Calculations with TPSS in VASP have now been completed for 15 crystals of space group Imm2, and the table presents the resulting densities of states near the Fermi level. The structures used here were relaxed beforehand with r2SCAN. The mean atomic mass is given by the composition and is therefore independent of the calculations reported here.

| crystal | DOS within 0.2 eV of the Fermi level (states/eV per atom) | mean atomic mass (u) |
|---|---|---|
| GeSn2Pb7 | 0.2 | 176 |
| ZrHfW2Mo2 | 0.5 | 138 |
| BiSb3Te4Se2 | 0.6 | 124 |
| GePb5C4 | 0.1 | 116 |
| BiP3Te4Se2 | 0.5 | 97 |
| ZrTa2W2C5 | 0.4 | 88 |
| Hf3MoN4 | 0.3 | 86 |
| Hf3TiN4 | 0.3 | 80 |
| WMoN2 | 0.5 | 77 |
| NiCuRu | 1.5 | 74 |
| Si2GeSnC2 | 0.2 | 45 |
| Ti2VMoN2 | 0.7 | 45 |
| GeSn2C7 | 0.1 | 39 |
| Al3Ga2AsN4 | 0.1 | 35 |
| Mg2Cu3O5 | 0.8 | 32 |

A distinction can be drawn between the 4 crystals that contain germanium, with a mean density of states near the Fermi level of 0.2 states/eV per atom, and the rest, with 0.6 states/eV per atom. Within this set of crystals, the density of states near the Fermi level gives no reliable indication of the mean atomic mass. It remains outside the scope of such calculations to show whether all these crystals can be made, and some are known only on paper.